Calculated density and mean nearest-neighbour distance of crystals that contain zinc

Calculations with PET-OMat-S in UPET 0.3.1 gave the density and mean nearest-neighbour distance of 14 crystals that contain zinc. The table below shows the results. Unlike the other values, the mean atomic mass follows directly from the formula.

```
crystal        structure  density (g/cm³)  mean nearest-neighbour distance (Å)  mean atomic mass (u)
ZnAu               Fd-3m             13.2                               2.7792                 131.2
SrZnSi          P6_3/mmc              4.1                               2.7763                  60.4
ZnRu2Sn           P4/mmm             10.5                               2.6944                  96.6
Zn4CdTe4Se          Imm2              5.4                               2.6226                  96.3
TaZn2           P6_3/mmc             11.5                               2.6223                 103.9
ZnCd3SeS3            R3m              4.7                               2.4693                  72.2
MnZnS2                Cm              3.6                               2.3734                  46.1
ZnCd3O4            Pm-3m              7.5                               2.3487                  58.3
ZnSnO2                Pm              5.6                               2.0741                  54.0
Zn3SO2            Cmc2_1              4.9                               2.0715                  43.4
ScZnAlSnN4            Pm              4.9                               2.0005                  39.0
ZnAlInO4            Imma              5.6                               1.9924                  38.7
ZnAlAuO4             R3m              7.2                               1.9715                  50.5
Ca2ZnCoSi4O12         C2              3.7                               1.7477                  25.4
```

ZnAu has the largest mean nearest-neighbour distance in the table (2.7792 Å). The smallest belongs to Ca2ZnCoSi4O12 (1.7477 Å). The table shows a tendency. The larger the mean nearest-neighbour distance, the higher the mean atomic mass, in most cases. The tendency does not hold for SrZnSi and TaZn2. The mean nearest-neighbour distance of SrZnSi is larger: 2.7763 Å against 2.6223 Å. But its mean atomic mass is lower: 60.4 u against 103.9 u. An additional exception involves MnZnS2 and ZnSnO2. MnZnS2 has a larger mean nearest-neighbour distance, with 2.3734 Å against 2.0741 Å for ZnSnO2. Its mean atomic mass of 46.1 u is nevertheless lower than the 54.0 u of ZnSnO2.